Crystals of space group R3m: volume per atom and formation energy

Calculations with PBEsol, run in VASP, supply the volume per atom and formation energy of the 12 crystals of space group R3m in the table. We derive the mean atomic mass from the formula rather than from the calculations.

```
crystal,volume per atom (Å³),formation energy (eV/atom),mean atomic mass (u)
GeC,11.870,0.3585,42
Mn2CdNiSb2,19.979,0.1852,87
NiCu2Ag3Sb2,16.334,0.1043,94
Si13Ge,20.235,0.0037,31
CuBiPI,25.010,-0.1029,108
AlGa4Sb5,28.713,-0.1156,91
Hg7Se2S5,26.488,-0.1765,123
CdHg4S5,25.380,-0.2626,108
AlGaAsP,21.520,-0.4116,51
Cd4HgSe2S3,26.326,-0.5090,90
Zn4PbSe5,24.885,-0.5541,86
NaGaTeS,29.524,-0.6516,63
```

On the whole, the formation energy falls as the volume per atom rises: where the volume per atom is larger, the formation energy is mostly lower. One exception involves AlGa4Sb5 and Zn4PbSe5. Although AlGa4Sb5 has the larger volume per atom, with 28.713 Å³ against 24.885 Å³, its formation energy of -0.1156 eV/atom is higher than that of Zn4PbSe5, -0.5541 eV/atom. CuBiPI and Zn4PbSe5 have nearly the same volume per atom, 25.010 Å³ and 24.885 Å³, but their formation energy differs clearly: -0.1029 eV/atom against -0.5541 eV/atom. The 4 crystals that contain sulfur have a mean volume per atom of 26.930 Å³, the others one of 21.068 Å³. Calculations like these do not establish that every crystal here can be made. Several exist only on paper.